## A table of basal-plane phonon-limited resistivity at 300 K and minimum optical phonon frequency for crystals that contain titanium

Below are 15 crystals that contain titanium with their basal-plane phonon-limited resistivity at 300 K and minimum optical phonon frequency, each calculated with PBEsol using the unnamed plane-wave code.

| crystal | structure | basal-plane phonon-limited resistivity at 300 K (μΩ cm) | min. optical phonon at Γ (cm⁻¹) |
|---|---|---|---|
| Ti2AsC | R-3m | 53 | 173 |
| TiTaN | P3m1 | 25 | 165 |
| TiMoN | I-4m2 | 49 | 178 |
| TiTaRe2 | P4mm | 8 | 114 |
| ZrTi2N3 | P-3m1 | 17 | 172 |
| TiAlMo2C2 | P6_3/mmc | 36 | 70 |
| ZrTiSi | P4/nmm | 29 | 144 |
| TiIr2W | P4/mmm | 18 | 92 |
| Ti2C | R-3m | 20 | 273 |
| TiMo2 | CdI2 type | 15 | 195 |
| Ti3Ru2Mo | P4/mmm | 11 | 107 |
| Ti2CuW | P4/mmm | 28 | 144 |
| TiTa2Mo3 | P4/mmm | 11 | 63 |
| TiAlCu2 | P4mm | 24 | 178 |
| HfTi2TaN4 | I-4m2 | 24 | 146 |

Of all the crystals listed, Ti2AsC has the highest basal-plane phonon-limited resistivity at 300 K (53 μΩ cm) and TiTaRe2 the lowest (8 μΩ cm). Sorting the crystals by basal-plane phonon-limited resistivity at 300 K does not put them in any recognizable order of minimum optical phonon frequency. Taking only the 3 crystals that contain carbon, the mean basal-plane phonon-limited resistivity at 300 K is 36 μΩ cm. The remaining crystals average 22 μΩ cm.